**Table of calculated surface energy and work function for films that contain palladium**

The table lists the calculated surface energy and work function of 9 films that contain palladium. All values were obtained with r2SCAN in VASP.

| crystal | crystal structure | film | surface energy (J/m²) | work function (eV) |
|---|---|---|---|---|
| Ag2PdO2(010) | Immm | 9.0 Å | 0.928 | 4.9 |
| ScPd7As2(100) | I4/mmm | 6.0 Å | 1.321 | 4.4 |
| ThPdSn(110) | half-Heusler | 7.1 Å | 1.432 | 3.5 |
| PdPtSiGe(010) | Pmc2_1 | 12.2 Å | 1.617 | 4.3 |
| Pd2Pt7(0001) | P-31m | 6.8 Å | 1.625 | 5.8 |
| PdPtSi2(010) | Pmn2_1 | 5.5 Å | 1.643 | 5.1 |
| Cu3Pd(311) | Cu3Au type | 4.4 Å | 1.790 | 4.7 |
| PdPt2(110) | I4/mmm | 3.9 Å | 2.001 | 5.6 |
| Ti2Pd(101) | I4/mmm | 8.8 Å | 2.209 | 3.3 |

Within this set, the surface energies and work functions show no evident correlation. Of the crystals listed, Pd2Pt7(0001) has the largest work function (5.8 eV) and Ti2Pd(101) the smallest work function (3.3 eV). The surface energy of PdPtSiGe(010) is 1.617 J/m², close to the 1.625 J/m² of Pd2Pt7(0001), whereas the work function is 4.3 eV for PdPtSiGe(010) and 5.8 eV for Pd2Pt7(0001).